For 6 crystals of space group P-4 that contain arsenic I ran r2SCAN calculations in VASP 6.6.1. The table gives the resulting volume per atom, lattice parameter c and formation energy. Unlike the other columns, the mean atomic mass needs no calculation. The formula gives it.

| crystal | volume per atom (Å³) | mean atomic mass (u) | c (Å) | formation energy (eV/atom) |
|---|---|---|---|---|
| CdPbAsP | 28.500 | 106 | 12.21 | -0.02 |
| ZnSnSbAs | 28.359 | 95 | 12.21 | -0.16 |
| MgGeSbAs | 27.802 | 73 | 11.56 | -0.23 |
| ZnSnAsP | 23.889 | 72 | 11.55 | -0.26 |
| MgGeAsP | 23.254 | 51 | 10.85 | -0.38 |
| ZnSiAsP | 20.122 | 50 | 10.70 | -0.33 |

Where the mean atomic mass is higher, the lattice parameter c is mostly larger as well.